Computed formation energy, net spin moment per atom and density of states near the Fermi level for crystals that contain osmium

This table brings together 7 crystals that contain osmium and their formation energy, net spin moment per atom and density of states near the Fermi level. The numbers come from PBE calculations run in the unnamed plane-wave code.

```json
[
  {"crystal": "NaCa2OsO6", "structure": "Fm-3m", "formation energy (eV/atom)": -1.8101, "net moment per atom (μB)": 0.05, "DOS within 0.2 eV of the Fermi level (states/eV per atom)": 0.45},
  {"crystal": "KCa2OsO6", "structure": "Fm-3m", "formation energy (eV/atom)": -1.5938, "net moment per atom (μB)": 0.05, "DOS within 0.2 eV of the Fermi level (states/eV per atom)": 0.47},
  {"crystal": "Ba2NaOsO6", "structure": "Fm-3m", "formation energy (eV/atom)": -2.0066, "net moment per atom (μB)": 0.06, "DOS within 0.2 eV of the Fermi level (states/eV per atom)": 0.49},
  {"crystal": "Ca2CuOsO6", "structure": "Fm-3m", "formation energy (eV/atom)": -1.6077, "net moment per atom (μB)": 0.26, "DOS within 0.2 eV of the Fermi level (states/eV per atom)": 0.59},
  {"crystal": "Ca2AgOsO6", "structure": "Fm-3m", "formation energy (eV/atom)": -1.4058, "net moment per atom (μB)": 0.13, "DOS within 0.2 eV of the Fermi level (states/eV per atom)": 0.75},
  {"crystal": "Ta4Fe2IrOs", "structure": "R-3m", "formation energy (eV/atom)": -0.2607, "net moment per atom (μB)": 0.44, "DOS within 0.2 eV of the Fermi level (states/eV per atom)": 0.83},
  {"crystal": "FeNi6Os", "structure": "C2/m", "formation energy (eV/atom)": 0.0226, "net moment per atom (μB)": 0.57, "DOS within 0.2 eV of the Fermi level (states/eV per atom)": 1.14}
]
```

On the whole, crystals with a larger net spin moment per atom also have a higher density of states near the Fermi level, though not every pair follows this. Not every crystal fits, though. Ca2CuOsO6 has a larger net spin moment per atom than Ca2AgOsO6 (0.26 μB against 0.13 μB), yet a lower density of states near the Fermi level (0.59 states/eV per atom against 0.75 states/eV per atom).